## Overview of the density, volume per atom and maximum zone-centre phonon frequency without LO shift of crystals of two elements

I computed the density, volume per atom and maximum zone-centre phonon frequency without LO shift of 10 crystals of two elements at the PET-OMat-S level with UPET, and the table below summarizes the values. I derived the mean atomic mass from the chemical formula, not from the calculations.

```
crystal    structure  density (g/cm³)  volume per atom (Å³)  mean atomic mass (u)  max. phonon at Γ, no LO shift (cm⁻¹)
SiGe4          I-4m2            4.580                 23.10                 63.72                                385.59
AlAs        wurtzite            3.592                 23.55                 50.95                                351.15
CoRu            Cmcm           10.967                 12.11                 80.00                                329.41
ZnS           P6_3mc            4.002                 20.22                 48.72                                328.42
Zn4Ni          Im-3m            6.250                 17.02                 64.04                                290.98
Ni4Pt           R-3m           11.858                 12.04                 85.97                                283.23
NiPd            P3m1           10.351                 13.24                 82.56                                271.10
Ta2Mo          P-3m1           14.593                 17.37                152.62                                188.77
TaNb2           Fmmm           11.097                 18.29                122.25                                163.11
SnPb     zinc blende            6.729                 40.21                162.95                                133.63
```

I obtain the highest maximum zone-centre phonon frequency without LO shift for SiGe4, with 385.59 cm⁻¹, and the lowest for SnPb, with 133.63 cm⁻¹. Crystals with a higher mean atomic mass tend to have a lower maximum zone-centre phonon frequency without LO shift, although the trend is not without exceptions. The tendency does not hold for SiGe4 and ZnS. The mean atomic mass of SiGe4 is higher (63.72 u, against 48.72 u for ZnS). Its maximum zone-centre phonon frequency without LO shift is higher (385.59 cm⁻¹, against 328.42 cm⁻¹).